I calculated the minimum direct gap and volume per atom of 8 crystals of space group R-3 with LDA, using SIESTA, and collected the results in the following table. Unlike the other columns, the mean atomic mass did not come from the calculations, since it follows from the formula alone.

```
crystal,minimum direct gap (eV),volume per atom (Å³),mean atomic mass (u)
Al3GaO6,5.02,9.11,24.67
AgPO3,1.40,10.17,37.37
CaMgC2O6,5.30,10.19,18.44
LiBiO3,1.02,12.06,52.78
CsAlC2O6,4.75,12.43,27.99
YScO3,4.55,12.50,36.37
KTaO3,4.67,14.39,53.61
AlGaS3,1.80,17.33,38.58
```

The minimum direct gap ranged from 1.02 eV for LiBiO3 to 5.30 eV for CaMgC2O6. I found that a larger minimum direct gap usually went together with a lower mean atomic mass. This did not hold for KTaO3 and AgPO3. The minimum direct gap of KTaO3 was larger, 4.67 eV against 1.40 eV, yet its mean atomic mass was higher, 53.61 u against 37.37 u. CsAlC2O6 (4.75 eV) and KTaO3 (4.67 eV) were nearly matched in minimum direct gap, but not in mean atomic mass, where CsAlC2O6 had 27.99 u and KTaO3 had 53.61 u. The volumes from LDA were likely slightly too small, which would make the densities slightly too high.